## Crystals that contain lead: minimum direct gap and volume per atom

For a first look at crystals that contain lead, the table shows the minimum direct gap and volume per atom of 8 of them, as calculated with rSCAN in GPAW 26.7.0. One column is different from the rest: the mean atomic mass follows from the formula and is not a calculated result.

| crystal | minimum direct gap (eV) | mean atomic mass (u) | volume per atom (Å³) |
|---|---|---|---|
| Cu2PbS2 (I4/mmm) | 0.387 | 80 | 17.9 |
| MgZn2Pb3Te6 (P3m1) | 0.868 | 129 | 37.3 |
| MgSnPbS3 (P3m1) | 0.782 | 74 | 23.0 |
| CdPbTe2 (P3m1) | 1.597 | 144 | 40.8 |
| PbTiO3 (cubic perovskite) | 1.888 | 61 | 12.2 |
| AlPbS2F (P4/mmm) | 1.118 | 63 | 17.5 |
| PbS (rock salt) | 0.616 | 120 | 26.5 |
| CdPbSe2 (P3m1) | 1.870 | 119 | 33.6 |

Crystals with a higher mean atomic mass mostly have a larger volume per atom as well. Cu2PbS2 and MgSnPbS3 go against this. With 80 u, Cu2PbS2 has the higher mean atomic mass (for MgSnPbS3 it is 74 u), but the volume per atom of Cu2PbS2, 17.9 Å³, is smaller than that of MgSnPbS3, 23.0 Å³. The largest volume per atom belongs to CdPbTe2 (40.8 Å³), and the smallest to PbTiO3 (12.2 Å³).